## Calculated maximum atomic spin moment and mean nearest-neighbour distance across crystals that contain manganese

Calculations with PBEsol in VASP supply the maximum atomic spin moment and mean nearest-neighbour distance of the 10 crystals that contain manganese gathered in the following table. Unlike the other columns, the mean atomic mass comes from the formula, not from the calculations.

```
crystal,max. spin moment of an atom (μB),mean nearest-neighbour distance (Å),mean atomic mass (u)
MnCrO4 (P2_1/m),2.8,1.88,28.5
MnFe3Pt2 (P4/mmm),3.0,2.60,102.1
MnFeCo2 (Imm2),2.7,2.42,57.2
K2MnF4 (I4/mmm),4.5,2.22,29.9
MnPbO4 (Cmmm),2.7,1.94,54.4
MnAs (rock salt),3.4,2.53,64.9
MnAg3 (Pmm2),3.8,2.81,94.6
MnCo3Ge3Pb (R3),2.2,2.38,82.1
BaMn2Al2 (I4/mmm),3.3,2.74,60.2
MnCdTe2 (P-3m1),4.1,2.89,105.6
```

In general, a larger mean nearest-neighbour distance goes together with a higher mean atomic mass, though not in every case. Against this tendency, BaMn2Al2 has a larger mean nearest-neighbour distance than MnCo3Ge3Pb (2.74 Å against 2.38 Å) but a lower mean atomic mass (60.2 u against 82.1 u).